This table brings together 16 crystals that contain indium and reports their minimum direct gap, volume per atom and estimated Vickers hardness, which we compute with r2SCAN in GPAW 26.7.0.

| crystal | structure | minimum direct gap (eV) | volume per atom (Å³) | estimated Vickers hardness (GPa) |
|---|---|---|---|---|
| InAs | wurtzite | 0.145 | 28.4 | 4.3 |
| GaIn3As4 | P-43m | 0.217 | 26.9 | 4.9 |
| Ga2InSb2P | I-4m2 | 0.299 | 27.6 | 4.9 |
| GaInAs2 | P-4m2 | 0.311 | 25.6 | 5.5 |
| In4SbP3 | P-43m | 0.354 | 27.8 | 4.6 |
| GaInAs2 | I-42d | 0.461 | 25.5 | 5.6 |
| In2AsP | Pmn2_1 | 0.514 | 27.0 | 4.8 |
| In2AsP | P3m1 | 0.533 | 27.0 | 4.7 |
| Ga3InAs4 | P-43m | 0.573 | 24.2 | 6.2 |
| GaIn2AsP2 | Imm2 | 0.969 | 24.7 | 5.8 |
| InP | zinc blende | 1.030 | 25.7 | 5.2 |
| AlInAs2 | P3m1 | 1.086 | 25.5 | 5.3 |
| Ga3InAsP3 | P3m1 | 1.143 | 22.4 | 7.0 |
| AlIn3P4 | P-43m | 1.686 | 24.3 | 5.7 |
| AlIn2P3 | I-4m2 | 1.771 | 23.8 | 5.9 |
| AlInP2 | P3m1 | 2.046 | 23.0 | 6.2 |

On the whole, the volume per atom falls as the estimated Vickers hardness rises: where the estimated Vickers hardness is higher, the volume per atom is mostly smaller. Compare Ga2InSb2P with In2AsP (Pmn2_1): the estimated Vickers hardness of Ga2InSb2P, 4.9 GPa, exceeds that of In2AsP (Pmn2_1), 4.8 GPa, yet the volume per atom of Ga2InSb2P, 27.6 Å³, is larger than the 27.0 Å³ of In2AsP (Pmn2_1). The estimated Vickers hardness ranges from 4.3 GPa for InAs to 7.0 GPa for Ga3InAsP3.